Minimum optical phonon frequency and volume per atom of crystals that contain scandium

Below are calculated values of minimum optical phonon frequency and volume per atom for 11 crystals that contain scandium. The calculations used SevenNet-l3i5 in SevenNet.

| crystal | min. optical phonon at Γ (cm⁻¹) | volume per atom (Å³) |
|---|---|---|
| ScZnAu6 (P4/mmm) | 27.70 | 18.004 |
| Sr4ScNbO8 (C2/m) | -92.65 | 15.195 |
| ScNi2 (cubic Laves) | 114.28 | 13.677 |
| NaSc2NbO6 (P4mm) | -104.25 | 13.654 |
| LaYSc2O6 (Cm) | 82.60 | 13.613 |
| La2ScRuO6 (P4/mmm) | -105.90 | 13.114 |
| ScZr2AuO6 (I-42m) | -223.90 | 13.038 |
| La2ScGaO6 (P4/mmm) | -117.30 | 12.750 |
| Sc3In2N5 (C2/m) | 111.23 | 12.205 |
| ScAlN2 (P4/mmm) | 31.85 | 10.200 |
| ScBN2 (P3m1) | 179.70 | 10.101 |

The highest minimum optical phonon frequency here is 179.70 cm⁻¹, for ScBN2. The lowest is -223.90 cm⁻¹, for ScZr2AuO6. The volume per atom and the minimum optical phonon frequency show no clear relation in this table. ScNi2 and NaSc2NbO6 have nearly the same volume per atom, at 13.677 Å³ and 13.654 Å³. Their minimum optical phonon frequency differs clearly, at 114.28 cm⁻¹ and -104.25 cm⁻¹. Phonon frequencies with a minus sign are imaginary frequencies. The presence of an imaginary frequency indicates that the structure is not stable in its current form.